# Table of density, formation energy and volume per atom: crystals of space group P4/mmm

This page collects calculated values of density, formation energy and volume per atom for 7 crystals of space group P4/mmm. All calculations were carried out in SevenNet with SevenNet-l3i5.

| crystal | density (g/cm³) | formation energy (eV/atom) | volume per atom (Å³) |
|---|---|---|---|
| Pb4Se3S | 7.767 | −0.558 | 29.338 |
| KLaNb2Se6 | 5.156 | −0.975 | 26.975 |
| Ca2AgGe | 4.347 | −0.471 | 24.890 |
| KNaTa2S6 | 4.511 | −0.916 | 22.688 |
| La2AlBiO6 | 7.029 | −2.337 | 14.406 |
| NaLaTiSnO6 | 5.519 | −2.553 | 12.771 |
| AlGaCo2 | 7.548 | −0.472 | 11.802 |

The highest density in the table belongs to Pb4Se3S (7.767 g/cm³), and the lowest to Ca2AgGe (4.347 g/cm³). Comparing the density with the formation energy across the table reveals no consistent pattern.